Each row is one of 9 crystals of two elements, and the columns give the effective hole mass, mean nearest-neighbour distance and elastic constant C12. The numbers are calculated, using LDA as implemented in GPAW.

```
crystal    structure  hole mass (mₑ)  mean nearest-neighbour distance (Å)  C12 (GPa)
ZnS      zinc blende            0.35                               2.2900       71.8
Cu2O           Pn-3m            0.31                               1.8120      143.4
InP      zinc blende            0.12                               2.5183       57.0
SiC         wurtzite            0.75                               1.8752      116.6
CeO2        fluorite            1.31                               2.3233      121.4
Cu2S           Pn-3m            0.43                               2.0878       84.7
CdSe        wurtzite            0.14                               2.5966       50.2
ZrO2        fluorite            0.70                               2.1681      112.9
MgSe       rock salt            0.34                               2.6950       36.1
```

- Of all the crystals here, Cu2O has the highest elastic constant C12, at 143.4 GPa, and MgSe has the lowest, at 36.1 GPa.
- The elastic constant C12 and the mean nearest-neighbour distance mostly pull in opposite directions here. Where the elastic constant C12 is higher, the mean nearest-neighbour distance is usually smaller.
- One pair that breaks the pattern is CeO2 and Cu2S. The elastic constant C12 of CeO2 is 121.4 GPa and that of Cu2S is 84.7 GPa, yet the mean nearest-neighbour distance of CeO2, 2.3233 Å, is larger than the 2.0878 Å of Cu2S.
- A quick split helps here: the 3 crystals that contain oxygen come to 125.9 GPa in mean elastic constant C12, the others to 69.4 GPa.